Platinum-doped crystals: calculated change in volume per atom, substitution energy and distance to the site's neighbours

Below are calculated values of the change in volume per atom, substitution energy and distance to the site's neighbours for 9 platinum-doped crystals, obtained with r2SCAN+rVV10 in the unnamed code.

<table>
<tr><th>crystal</th><th>crystal structure</th><th>defect</th><th>change in volume (%)</th><th>substitution energy (eV)</th><th>mean distance to neighbours (Å)</th></tr>
<tr><td>Ga5Ni</td><td>I4/mcm</td><td>Pt-doped, cell of 24 atoms</td><td>2.317</td><td>−0.80</td><td>2.6363</td></tr>
<tr><td>LiNbO3</td><td>R3c</td><td>Pt-doped, cell of 70 atoms</td><td>1.348</td><td>7.26</td><td>2.3285</td></tr>
<tr><td>Fe</td><td>fcc</td><td>Pt-doped, cell of 27 atoms</td><td>1.288</td><td>−0.83</td><td>2.6150</td></tr>
<tr><td>ThNi2</td><td>cubic Laves</td><td>Pt-doped, cell of 24 atoms</td><td>1.566</td><td>−1.31</td><td>2.6266</td></tr>
<tr><td>Cu2ZnSnS4</td><td>I-4</td><td>Pt-doped, cell of 32 atoms</td><td>0.004</td><td>2.48</td><td>2.3468</td></tr>
<tr><td>BiFeO3</td><td>R3c</td><td>Pt-doped, cell of 40 atoms</td><td>0.749</td><td>3.98</td><td>2.0487</td></tr>
<tr><td>ZnO</td><td>zinc blende</td><td>Pt-doped, cell of 32 atoms</td><td>1.717</td><td>5.77</td><td>2.1658</td></tr>
<tr><td>CdSiP2</td><td>I-42d</td><td>Pt-doped, cell of 40 atoms</td><td>−1.587</td><td>0.45</td><td>2.3554</td></tr>
<tr><td>ZnS</td><td>P6_3mc</td><td>Pt-doped, cell of 32 atoms</td><td>0.307</td><td>3.31</td><td>2.3655</td></tr>
</table>

On the whole, crystals with a larger distance to the site's neighbours tend to have a lower substitution energy, although the trend is not without exceptions. Pt-doped LiNbO3 and Pt-doped BiFeO3 run against this tendency. Although the distance to the site's neighbours of Pt-doped LiNbO3 is larger, 2.3285 Å as against 2.0487 Å, its substitution energy (7.26 eV) is higher than that of Pt-doped BiFeO3 (3.98 eV). At one end of the range sits Pt-doped Ga5Ni, whose distance to the site's neighbours is 2.6363 Å, and at the other end sits Pt-doped BiFeO3, with 2.0487 Å.

The defect energies refer to neutral defects, with atoms exchanged with the pure elements.